This table gives calculated defect formation energy and density of states near the Fermi level for 6 selenium interstitials. All values come from PBE calculations that we run in VASP.

| crystal | crystal structure | defect | defect formation energy (eV) | DOS within 0.4 eV of the Fermi level (states/eV per atom) |
|---|---|---|---|---|
| TiSe | Pnma | Se interstitial, cell of 33 atoms | 6.06 | 0.67 |
| Nb2Se3 | P2_1/m | Se interstitial, cell of 31 atoms | 3.09 | 0.44 |
| Cu2SeO | P-4m2 | Se interstitial, cell of 33 atoms | 1.32 | 0.43 |
| CdSnTeSe | R3m | Se interstitial, cell of 29 atoms | 0.99 | 0.15 |
| In2TeSe | P4/mmm | Se interstitial, cell of 33 atoms | 0.65 | 0.40 |
| Mg4P2Se | P4/mmm | Se interstitial, cell of 29 atoms | -2.53 | 0.37 |

Of all the crystals here, the Se interstitial in TiSe shows the highest density of states near the Fermi level, at 0.67 states/eV per atom, while the Se interstitial in CdSnTeSe shows the lowest density of states near the Fermi level, at 0.15 states/eV per atom. As a rule, the table shows a higher defect formation energy for crystals whose density of states near the Fermi level is higher. The trend breaks for the Se interstitial in In2TeSe and the Se interstitial in CdSnTeSe. Although the density of states near the Fermi level of the Se interstitial in In2TeSe is higher (0.40 states/eV per atom, compared with 0.15 states/eV per atom for the Se interstitial in CdSnTeSe), the defect formation energy of the Se interstitial in In2TeSe is lower (0.65 eV, compared with 0.99 eV). The defect energies assume neutral defects and atoms exchanged with the pure elements.